### Computed shear modulus and transverse speed of sound of crystals that contain selenium

I ran PBEsol calculations in Quantum ESPRESSO 7.5 for 10 crystals that contain selenium, and the table collects the resulting shear modulus and transverse speed of sound.

```
crystal        structure  shear modulus (GPa)  transverse speed of sound (km/s)
FeSeS               P2/m               113.87                              4.23
YHSe               P-6m2                70.62                              3.48
La2PSe            P4/mmm                44.45                              2.73
CdSe           rock salt                30.26                              2.06
Mg2SiSe4          spinel                29.45                              2.63
AlCd2CuSe4           I-4                20.96                              1.98
TeSe                  C2                20.35                              1.82
HgCdSe2           Pmn2_1                14.48                              1.46
In2Se3              Imm2                13.33                              1.57
NaLiSe      half-Heusler                12.61                              2.15
```

Crystals with a higher transverse speed of sound tend to have a higher shear modulus as well, though this is a tendency rather than a strict rule. NaLiSe goes against this. Its transverse speed of sound is higher than that of TeSe (2.15 km/s against 1.82 km/s), yet its shear modulus is lower (12.61 GPa against 20.35 GPa).